Calculated electron affinity and minimum direct gap of films that contain chlorine

The table lists the electron affinity and minimum direct gap of 9 films that contain chlorine, as calculated with PBE0@PBE in GPAW 26.7.0. The calculations were performed on structures previously relaxed at the PBE level.

```
crystal              crystal structure                    film  electron affinity (eV)  minimum direct gap (eV)
Sr2ClF3(11-20)                     R3m                   8.3 Å                     0.8                    7.144
NaHClF(11-20)                      R3m                   6.1 Å                     1.4                    6.878
YClO(100)                       P4/nmm                   7.8 Å                     1.1                    6.866
CsMgCl3(11-20)                       –  7 Å, Cl at the surface                     1.4                    6.745
NaCl(110)                    rock salt                  14.1 Å                     1.3                    6.355
K3BrCl2(001)                      Immm                   6.9 Å                     1.0                    5.872
Sr3Hg2PbCl12(11-20)                  –  8 Å, Hg at the surface                     3.3                    4.302
TlCl(001)                    rock salt                  16.3 Å                     2.2                    4.274
Cs2PbCl6(111)                    Fm-3m                   6.3 Å                     4.9                    3.531
```

- Crystals with a larger electron affinity tend to have a smaller minimum direct gap.
- An exception is formed by NaHClF(11-20) and K3BrCl2(001): the electron affinity of NaHClF(11-20) (1.4 eV) is larger than that of K3BrCl2(001) (1.0 eV), yet its minimum direct gap (6.878 eV) is larger than that of K3BrCl2(001) (5.872 eV).
- The largest minimum direct gap in the table is found for Sr2ClF3(11-20) (7.144 eV), the smallest for Cs2PbCl6(111) (3.531 eV).